Computed volume per atom, bulk modulus and elastic constant C13 of selected crystals that contain tin

Table contents: volume per atom, bulk modulus and elastic constant C13 of 12 crystals that contain tin, from PBEsol calculations performed with the unnamed plane-wave code.

| crystal | structure | volume per atom (Å³) | bulk modulus (GPa) | C13 (GPa) |
|---|---|---|---|---|
| SiSn | R-3m | 26.693 | 53 | 40.64 |
| Sn2PbSe2S | P3m1 | 26.100 | 57 | 43.93 |
| Lu5Sn3 | P6_3/mcm | 25.373 | 74 | 31.14 |
| In2Ag2SnSb | P-4m2 | 24.450 | 64 | 53.86 |
| CdSn4S5 | I4 | 23.039 | 56 | 16.29 |
| Si5Sn | P3m1 | 22.171 | 79 | 40.24 |
| Zr5Sn3 | P6_3/mcm | 22.091 | 114 | 47.87 |
| CuAg5Sn6 | P-3m1 | 21.736 | 77 | 51.91 |
| CaSnO2 | P4mm | 17.489 | 34 | 18.76 |
| Si2SnC | P31m | 17.198 | 111 | 52.75 |
| NiAg2Sn | P4/nmm | 16.143 | 119 | 110.00 |
| Hf2SiSnO8 | I-4m2 | 11.915 | 208 | 143.04 |

- The elastic constant C13 of Hf2SiSnO8, 143.04 GPa, is the maximum of the set. The minimum, 16.29 GPa, belongs to CdSn4S5.
- Crystals with a higher bulk modulus tend to have a higher elastic constant C13.
- For Si5Sn and In2Ag2SnSb the trend does not hold: Si5Sn has the higher bulk modulus (79 GPa, 64 GPa for In2Ag2SnSb), and its elastic constant C13 of 40.24 GPa is lower than the 53.86 GPa of In2Ag2SnSb.